Table of densities of states near the Fermi level for crystals of space group P4/mmm that contain copper

In the following table, 16 crystals of space group P4/mmm that contain copper are compared by their densities of states near the Fermi level, as calculated with WC in FLEUR MaX-R8.1. The crystal structures were relaxed beforehand with PBE. Values of the mean atomic mass come from the chemical formula alone and are not outputs of the calculations.

```
crystal     mean atomic mass (u)  DOS within 0.2 eV of the Fermi level (states/eV per atom)
MnAl2Cu                       43                                                       0.40
InCu2Ag                       87                                                       0.28
In2CuSn                      103                                                       0.44
Al3Cu                         36                                                       0.30
LiScCu2O4                     30                                                       0.21
AlCo2Cu                       52                                                       1.26
AlCu                          45                                                       0.32
CuAu                         130                                                       0.30
Cu2AgSn                       88                                                       0.31
Al2NiCu                       44                                                       0.24
Ni4CuAgSn2                    80                                                       0.60
Al2CoCu                       44                                                       0.40
Zn2CuAg                       76                                                       0.26
Al2Cu                         39                                                       0.31
Co2Cu                         60                                                       1.46
Co2NiCu3                      61                                                       1.10
```

Knowing the mean atomic mass of a crystal in this table gives little indication of its density of states near the Fermi level.